## Calculated mean nearest-neighbour distance and maximum zone-centre phonon frequency without LO shift for crystals that contain gallium

We calculated the mean nearest-neighbour distance and maximum zone-centre phonon frequency without LO shift of 9 crystals that contain gallium with PET-OMAD-S. The calculations were run in UPET 0.3.1, and the results are collected in the table below.

| crystal | mean nearest-neighbour distance (Å) | max. phonon at Γ, no LO shift (cm⁻¹) |
|---|---|---|
| Ga3Sb2As (I-4m2) | 2.56 | 235 |
| Sc3Al2GaN6 (R3) | 1.95 | 676 |
| GaIn5P6 (P31m) | 2.47 | 342 |
| Ga5AsP2N2 (R3m) | 2.13 | 587 |
| Al2Ga3Sb4N (Imm2) | 2.46 | 373 |
| Ga2CuIr (Heusler) | 2.60 | 184 |
| GaCo (CsCl type) | 2.46 | 237 |
| GaRh (CsCl type) | 2.59 | 190 |
| AlGaAu2Se4 (I-4) | 2.46 | 328 |

As a rule, crystals with a larger mean nearest-neighbour distance have a lower maximum zone-centre phonon frequency without LO shift, though the tendency is not strict. Compare GaIn5P6 with GaCo: the mean nearest-neighbour distance of GaIn5P6 is larger (2.47 Å against 2.46 Å), while its maximum zone-centre phonon frequency without LO shift is higher (342 cm⁻¹ against 237 cm⁻¹). This runs against the tendency. The largest mean nearest-neighbour distance in the table belongs to Ga2CuIr (2.60 Å). The smallest mean nearest-neighbour distance belongs to Sc3Al2GaN6 (1.95 Å). Whether all of these crystals can be prepared is not something these calculations can answer. Some are known only from calculations.